PBEsol calculations in the unnamed code give the electron affinity, ionisation energy and band gap shown below for 8 films with (10-11) faces.

| crystal | crystal structure | film | electron affinity (eV) | ionisation energy (eV) | band gap (eV) |
|---|---|---|---|---|---|
| ZnGeO3(10-11) | R-3 | 12.4 Å | 5.409 | 7.13 | 1.724 |
| C(10-11) | R-3 | 13.4 Å, H-capped | 0.981 | 3.83 | 2.848 |
| TiO2(10-11) | P6_222 | 3.9 Å | 4.749 | 7.46 | 2.713 |
| CaMg2Sb2(10-11) | P-3m1 | 14.2 Å | 4.074 | 4.92 | 0.850 |
| Mg3P2(10-11) | P-3m1 | 12.5 Å | 4.199 | 5.56 | 1.359 |
| BaCd2As2(10-11) | P-3m1 | 10.4 Å | 4.058 | 4.39 | 0.331 |
| GeO2(10-11) | P3_121 | 3.4 Å | 6.081 | 6.97 | 0.890 |
| Si(10-11) | P6_3/mmc | 4.4 Å, H-capped | 3.412 | 5.07 | 1.658 |

Of all entries, TiO2(10-11) has the highest ionisation energy, at 7.46 eV, and C(10-11) the lowest, at 3.83 eV. Where the electron affinity is larger, the ionisation energy is usually higher too. Compared with TiO2(10-11), GeO2(10-11) has a larger electron affinity (6.081 eV, 4.749 eV) and still a lower ionisation energy (6.97 eV, 7.46 eV). The 3 crystals that contain oxygen have a mean ionisation energy of 7.19 eV, the others one of 4.75 eV.